# Calculation of density of states near the Fermi level and work function for films with (010) faces that contain boron

For 7 films with (010) faces that contain boron, the density of states near the Fermi level and work function were calculated with VASP at the r2SCAN level. The results are given in the table. The crystal structures had been relaxed beforehand with PBEsol.

| crystal | crystal structure | film | DOS within 0.2 eV of the Fermi level (states/eV per atom) | work function (eV) |
|---|---|---|---|---|
| CuRuBC(010) | Amm2 | 5.3 Å | 0.7 | 4.978 |
| CoNiB2(010) | Amm2 | 8.6 Å | 0.5 | 4.970 |
| B2AsN(010) | C2/m | 4.0 Å | 0.2 | 4.788 |
| Ta3B4(010) | Immm | 8.2 Å | 0.4 | 4.655 |
| FeNiB2(010) | Pmn2_1 | 10.2 Å | 0.6 | 4.403 |
| AlBAsN(010) | Cm | 3.9 Å | 0.4 | 4.260 |
| TiB(010) | Pnma | 9.1 Å | 0.6 | 3.895 |

Of all entries, CuRuBC(010) has the highest density of states near the Fermi level and B2AsN(010) the lowest, with 0.7 states/eV per atom and 0.2 states/eV per atom respectively. Within this table, the density of states near the Fermi level shows no recognisable trend with the work function.